# Crystals of two elements and their calculated maximum zone-centre phonon frequency without LO shift, minimum optical phonon frequency, density and mean nearest-neighbour distance

Calculations with PBEsol in GPAW 26.7.0 give the maximum zone-centre phonon frequency without LO shift, minimum optical phonon frequency, density and mean nearest-neighbour distance for the 12 crystals of two elements in the table below.

```
crystal             max. phonon at Γ, no LO shift (cm⁻¹)  min. optical phonon at Γ (cm⁻¹)  density (g/cm³)  mean nearest-neighbour distance (Å)
GeO2 (P6_222)                                       1029                          -113.37              3.5                               1.7543
TiO2 (P4_2/nmc)                                      674                          -102.03              4.6                               1.8928
CuI (wurtzite)                                       154                            35.70              5.9                               2.5844
InBi (P4/nmm)                                        120                            42.25              9.2                               3.1029
NaHg3 (Cu3Au type)                                   158                            42.31             11.3                               3.1945
Sn3N4 (I-43d)                                        704                            74.25              6.7                               2.0546
Si2Ge (I-4m2)                                        478                            92.89              3.4                               2.3823
YB6 (Pm-3m)                                         1370                           105.51              3.8                               1.8161
GaN (wurtzite)                                       698                           132.88              5.9                               1.9717
NbCo3 (Cu3Au type)                                   268                           193.47              9.7                               2.5388
TiGa (P4/mmm)                                        270                           200.08              6.4                               2.7779
FeS2 (Pa-3)                                          442                           221.88              5.2                               2.1981
```

As a rule of thumb, a higher density goes with a larger mean nearest-neighbour distance in this table, with some exceptions. TiO2 and Si2Ge go against the tendency. Although the density of TiO2 is higher (4.6 g/cm³ versus 3.4 g/cm³), its mean nearest-neighbour distance is smaller than that of Si2Ge (1.8928 Å versus 2.3823 Å). Sn3N4 and CuI also go against the tendency. Although Sn3N4 has the higher density (6.7 g/cm³ compared with 5.9 g/cm³), its mean nearest-neighbour distance (2.0546 Å) is smaller than that of CuI (2.5844 Å). Of all the crystals in the table, NaHg3 has the highest density, 11.3 g/cm³, and Si2Ge the lowest, 3.4 g/cm³.

When you read the phonon frequencies below, look first for negative numbers. By convention these denote imaginary frequencies, which show that the structure in this form is not stable.